# How sheets that contain sulfur compare in mean nearest-neighbour distance and layer spacing

The table below lists the mean nearest-neighbour distance and layer spacing of 8 sheets that contain sulfur, all calculated with PET-OMAD-S+D3(BJ) in UPET.

```
crystal	form	mean nearest-neighbour distance (Å)	layer spacing (Å)
HfS2	2 layers	2.52	5.58
MoS2	3 layers	2.38	5.84
W2SeS3	4 layers	2.41	5.97
Mo2TeS3	2 layers	2.43	6.21
GaS	parallel, S over Ga	2.32	7.46
In2SeS	parallel, S over In	2.57	7.92
ScGaS3	3 layers	2.32	8.66
Sb2S3	2 layers	2.68	8.88
```

Between HfS2, at 5.58 Å, and Sb2S3, at 8.88 Å, lie the layer spacings of all the other crystals. In these crystals, the mean nearest-neighbour distance does not follow the layer spacing in any clear way.